**Calculated distance to the site's neighbours and change in volume per atom for point defects in crystals that contain silicon**

Listed below are 17 point defects in crystals that contain silicon together with their distance to the site's neighbours and change in volume per atom. The values come from r2SCAN calculations performed in VASP 6.6.1.

| crystal | crystal structure | defect | mean distance to neighbours (Å) | change in volume (%) |
|---|---|---|---|---|
| TiSi2 | Cmcm | 5% Sb | 2.88 | 2.829 |
| TiPdPt2Si4 | Pm | 6.25% Sb | 2.73 | 2.220 |
| Pt2Si | P-62m | 16.7% Ni | 2.72 | -2.927 |
| Si5GeSn4 | Cm | 12.5% Sb | 2.66 | 0.480 |
| PtIrSi2 | Pmn2_1 | 25% Ru | 2.64 | -0.567 |
| LaIrSi3 | I4mm | 6.67% Al | 2.63 | 0.678 |
| Ti4AlSi3 | Pm | 16.7% Ga | 2.62 | 1.335 |
| Ir3Si | I4/mcm | 25% Ge | 2.55 | 1.007 |
| CoNi2PtSi4 | Pm | 12.5% Ga | 2.52 | 1.246 |
| Si | diamond | Nb-doped, cell of 32 atoms | 2.51 | 1.563 |
| Si5C | I-4m2 | As-doped, cell of 30 atoms | 2.49 | 4.004 |
| Si2GeC | I-42d | P-doped, cell of 32 atoms | 2.32 | -1.190 |
| VSiC2 | P3m1 | 12.5% Bi | 2.30 | 3.801 |
| SiGe3C4 | Cm | 25% Sb | 2.11 | 3.362 |
| Si5SnC6 | P31m | Al-doped, cell of 36 atoms | 2.01 | 0.874 |
| Mg2SiSnO6 | R3 | Al-doped, cell of 40 atoms | 1.92 | 1.251 |
| TiSi3O8 | P2/m | 6.25% N | 1.82 | 0.911 |

Within this table, knowing the distance to the site's neighbours of a crystal gives little indication of its change in volume per atom.